## Calculated surface energy, band gap, electron affinity and ionisation energy of films with (100) faces that contain oxygen

SIESTA 5.4.2 calculations with PBE supplied the surface energy, band gap, electron affinity and ionisation energy of the 19 films with (100) faces that contain oxygen tabulated below.

| crystal | crystal structure | film | surface energy (J/m²) | band gap (eV) | electron affinity (eV) | ionisation energy (eV) |
|---|---|---|---|---|---|---|
| ZrTiO4(100) | Pmma | 3.9 Å | 0.6 | 2.82 | 4.12 | 6.94 |
| Zr2SiSnO8(100) | I-4m2 | 3.4 Å | 0.9 | 2.32 | 4.21 | 6.53 |
| MgZn3Cd2O6(100) | C2 | 10.1 Å | 1.0 | 1.15 | 4.48 | 5.63 |
| HfTiO4(100) | P-42_1m | 4.8 Å | 0.9 | 3.56 | 3.98 | 7.54 |
| Sr2HfSnO6(100) | I4/m | 8.7 Å | 1.2 | 2.38 | 3.27 | 5.65 |
| GaInO3(100) | C2/m | 19.4 Å | 0.5 | 1.43 | 5.15 | 6.58 |
| Sr4Sb2O(100) | I4/mmm | 5.0 Å | 0.7 | 1.39 | 1.18 | 2.56 |
| ScGaO3(100) | C2/m | 6.3 Å | 0.5 | 3.55 | 2.99 | 6.54 |
| AlGaO3(100) | C2/m | 6.0 Å | 0.5 | 2.97 | 4.20 | 7.17 |
| KClO3(100) | Pnma | 13.8 Å | 0.1 | 5.03 | 1.41 | 6.44 |
| Sr2ZrSnO6(100) | I4/m | 8.7 Å | 1.1 | 2.48 | 3.12 | 5.60 |
| KLaPdO3(100) | C2/m | 19.6 Å | 0.6 | 0.28 | 2.42 | 2.70 |
| La2Si3N4O3(100) | P-42_1m | 11.7 Å | 2.2 | 1.99 | 1.90 | 3.89 |
| ZrGeO4(100) | Cmmm | 13.2 Å | 0.7 | 0.93 | 6.64 | 7.57 |
| HfSnO4(100) | C2/m | 10.5 Å | 1.2 | 1.26 | 4.49 | 5.75 |
| CsNa2BO3(100) | Pmmn | 5.9 Å | 0.5 | 1.95 | 0.39 | 2.34 |
| BaTa2O6(100) | Pbam | 6.1 Å | 0.8 | 2.69 | 2.65 | 5.34 |
| NbVO5(100) | Pmn2_1 | 7.4 Å | 0.4 | 2.05 | 4.76 | 6.81 |
| ScInO3(100) | C2/m | 11.5 Å | 0.9 | 1.86 | 4.18 | 6.04 |

ZrGeO4(100) shows the largest electron affinity in the table (6.64 eV), while CsNa2BO3(100) shows the smallest (0.39 eV). In most cases, a crystal whose electron affinity is larger also has a higher ionisation energy. Compared with ScGaO3(100), MgZn3Cd2O6(100) has a larger electron affinity, 4.48 eV against 2.99 eV. Even so, its ionisation energy of 5.63 eV is lower than that of ScGaO3(100), 6.54 eV.